Using SIESTA 5.4.2 with PBE, the volume per atom, band gap and effective electron mass of 6 crystals of three elements were calculated, and they are listed in the following table. The band gaps here come from PBE, which usually gives smaller values than measurements.

| crystal | structure | volume per atom (Å³) | band gap (eV) | electron mass (mₑ) |
|---|---|---|---|---|
| Li2CO3 | C2/c | 10.1 | 4.922 | 1.9 |
| TiPtSn | half-Heusler | 20.2 | 0.769 | 0.6 |
| Al5In2P7 | R3m | 22.7 | 1.202 | 0.4 |
| Mg2SeS | P4/mmm | 19.9 | 2.154 | 0.3 |
| Cd4HgS5 | I-4m2 | 26.4 | 0.801 | 0.1 |
| In2HgSe4 | I-4 | 29.8 | 0.650 | 0.1 |

The band gap of Li2CO3, 4.922 eV, is the largest value in the table, and that of In2HgSe4, 0.650 eV, is the smallest. As a tendency, the band gap decreases as the volume per atom increases, so crystals with a larger volume per atom mostly show a smaller band gap. Compared with TiPtSn, Al5In2P7 has a larger volume per atom (22.7 Å³ against 20.2 Å³) but a larger band gap (1.202 eV against 0.769 eV), which runs against the trend.